Listed below are 9 point defects in crystals that contain scandium together with their change in volume per atom, distance to the site's neighbours and density of states near the Fermi level. Each value comes from a calculation with PBEsol in Quantum ESPRESSO.

| crystal | crystal structure | defect | change in volume (%) | mean distance to neighbours (Å) | DOS within 0.4 eV of the Fermi level (states/eV per atom) |
|---|---|---|---|---|---|
| ScBS3 | I-4m2 | Ge-doped, cell of 25 atoms | 3.40 | 2.332 | 0.109 |
| Sc3Al | P6_3/mmc | 5.56% Y | 1.44 | 3.149 | 1.303 |
| ScTe | P6_3/mmc | 6.25% Y | 1.00 | 2.984 | 0.558 |
| ScTi3N4 | R-3m | 8.33% Nb | 0.87 | 2.154 | 0.351 |
| Sc2PCl3 | P4/mmm | Hf-doped, cell of 24 atoms | -0.15 | 2.513 | 0.268 |
| YSc7N8 | C2/m | 6.25% O | -0.32 | 2.303 | 0.075 |
| ScAl2 | cubic Laves | Ti-doped, cell of 24 atoms | -1.52 | 3.112 | 0.537 |
| Sc2SnS4 | P4/mmm | 25% N | -7.72 | 2.572 | 0.130 |
| ScAlInAs3 | P3m1 | 16.7% C | -8.25 | 2.396 | 0.357 |

- In most cases, a higher density of states near the Fermi level goes together with a larger distance to the site's neighbours.
- Comparing ScTi3N4 with 8.33% Nb with Ge-doped ScBS3 shows an exception. The density of states near the Fermi level of ScTi3N4 with 8.33% Nb is higher (0.351 states/eV per atom against 0.109 states/eV per atom), while its distance to the site's neighbours is smaller (2.154 Å against 2.332 Å).
- Of the crystals in the table, 3 contain aluminium. Their mean density of states near the Fermi level is 0.732 states/eV per atom, while the remaining crystals average 0.248 states/eV per atom.
- The highest density of states near the Fermi level in the table belongs to Sc3Al with 5.56% Y (1.303 states/eV per atom), and the lowest belongs to YSc7N8 with 6.25% O (0.075 states/eV per atom).